# Films with (11-20) faces: calculated electron affinity, minimum direct gap and ionisation energy

For 9 films with (11-20) faces, the electron affinity, minimum direct gap and ionisation energy were calculated with HSE06 in VASP. The values are collected in the following table. Before these calculations, all structures were relaxed with PBEsol.

| crystal | crystal structure | film | electron affinity (eV) | minimum direct gap (eV) | ionisation energy (eV) |
|---|---|---|---|---|---|
| RbKZn2P2(11-20) | – | 8 Å, Rb at the surface | 1.804 | 2.04 | 3.8 |
| ZrSiC2(11-20) | R3m | 8.2 Å | 2.617 | 1.50 | 4.0 |
| Si5Sn(11-20) | P3m1 | 7.9 Å, H-capped | 3.284 | 1.82 | 5.1 |
| TiSiC2(11-20) | P6_3mc | 8.1 Å | 3.289 | 1.40 | 4.7 |
| In2AsP(11-20) | R3m | 8.5 Å | 3.674 | 1.77 | 5.4 |
| HgS(11-20) | wurtzite | 4.2 Å | 3.776 | 2.40 | 6.2 |
| Pb2SeS(11-20) | P3m1 | 10.4 Å | 3.849 | 0.94 | 4.8 |
| Al5SbAs4(11-20) | R3m | 8.2 Å | 4.051 | 1.89 | 5.6 |
| AlGaSbAs(11-20) | R3m | 10.5 Å | 4.110 | 1.31 | 5.2 |

A crystal with a larger electron affinity usually also has a higher ionisation energy, with some exceptions. The comparison of AlGaSbAs(11-20) with HgS(11-20) departs from the trend: the electron affinity is 4.110 eV for AlGaSbAs(11-20) and 3.776 eV for HgS(11-20), but the ionisation energy is 5.2 eV and 6.2 eV, so AlGaSbAs(11-20) has the lower value. A further exception is Pb2SeS(11-20) against In2AsP(11-20): its electron affinity is larger (3.849 eV against 3.674 eV), yet its ionisation energy is lower (4.8 eV against 5.4 eV). HgS(11-20) and Pb2SeS(11-20) differ little in electron affinity (3.776 eV and 3.849 eV) but markedly in ionisation energy (6.2 eV and 4.8 eV).